# Longitudinal speed of sound and elastic constant C13 across crystals that contain sulfur

The table below covers 14 crystals that contain sulfur and gives the longitudinal speed of sound and elastic constant C13 of each. PBEsol calculations in the unnamed plane-wave code supply every value.

```
crystal	structure	longitudinal speed of sound (km/s)	C13 (GPa)
Nb4Se3S	P-6m2	5.981	118.1
TaCu3S4	I-42m	4.556	81.4
Al2CuAgS4	I-4	5.623	71.4
MgCu2SiS4	I-42m	5.960	69.3
Y2Ni3S2	R-3m	4.963	67.3
CuAg2PS4	I-4	4.534	65.9
AgGaS2	P3m1	4.667	58.4
GaInS3	R-3	5.152	53.5
Sn3SeS2	P-3m1	4.199	47.6
Pb2SeS	R-3m	3.495	44.2
Zn5TeSeS3	R3m	4.702	39.8
Zn4Te2SeS	P3m1	4.162	34.8
ZnPbSeS	P4/mmm	3.815	30.8
In4CdSb4S	R3m	3.555	26.1
```

- The table's highest elastic constant C13 belongs to Nb4Se3S (118.1 GPa), its lowest to In4CdSb4S (26.1 GPa).
- Crystals with a higher elastic constant C13 mostly have a higher longitudinal speed of sound as well.
- TaCu3S4 breaks the pattern relative to GaInS3. Its elastic constant C13 is higher (81.4 GPa against 53.5 GPa), while its longitudinal speed of sound is lower (4.556 km/s against 5.152 km/s).
- The 3 crystals that contain zinc have a mean elastic constant C13 of 35.1 GPa. The others average 63.9 GPa.